### Computed density, density of states near the Fermi level and mean nearest-neighbour distance across crystals of space group R-3m

None of the values below were measured. The density, density of states near the Fermi level and mean nearest-neighbour distance of these 13 crystals of space group R-3m were calculated with PBE+D3(BJ) in GPAW 26.7.0. Unlike the other columns, the mean atomic mass needs no calculation, since the formula alone fixes it.

```
crystal   density (g/cm³)  DOS within 0.2 eV of the Fermi level (states/eV per atom)  mean atomic mass (u)  mean nearest-neighbour distance (Å)
Zn2N                 6.67                                                      0.274                    48                                2.115
Mo2N                 9.70                                                      0.572                    69                                2.131
MoS2                 5.26                                                      0.338                    53                                2.417
CuCl2                3.78                                                      1.112                    45                                2.425
Mo2PSe2              6.97                                                      0.825                    76                                2.483
S                    3.24                                                      0.441                    32                                2.543
Zn2SeS               5.85                                                      0.208                    60                                2.559
Mo2PTe2              7.67                                                      0.939                    96                                2.566
Sr2N                 3.66                                                      0.342                    63                                2.596
In2Se3               6.25                                                      0.103                    93                                2.716
Ga2Te2Se             6.51                                                      0.386                    95                                2.733
ZnAg                 9.29                                                      0.286                    87                                2.759
Ga2Te3               6.75                                                      0.326                   104                                2.787
```

As a rule, mean atomic mass and mean nearest-neighbour distance rise together in this table. Mo2N and S go against this tendency. Mo2N has the higher mean atomic mass (69 u against 32 u), yet its mean nearest-neighbour distance is smaller than that of S: 2.131 Å compared with 2.543 Å. Also at odds with the tendency are Mo2PTe2 and ZnAg. Of the two, Mo2PTe2 has the higher mean atomic mass, at 96 u against 87 u for ZnAg, and yet its mean nearest-neighbour distance of 2.566 Å is smaller than the 2.759 Å of ZnAg. Looking at mean nearest-neighbour distance alone, Ga2Te3 leads with 2.787 Å, and Zn2N trails with 2.115 Å.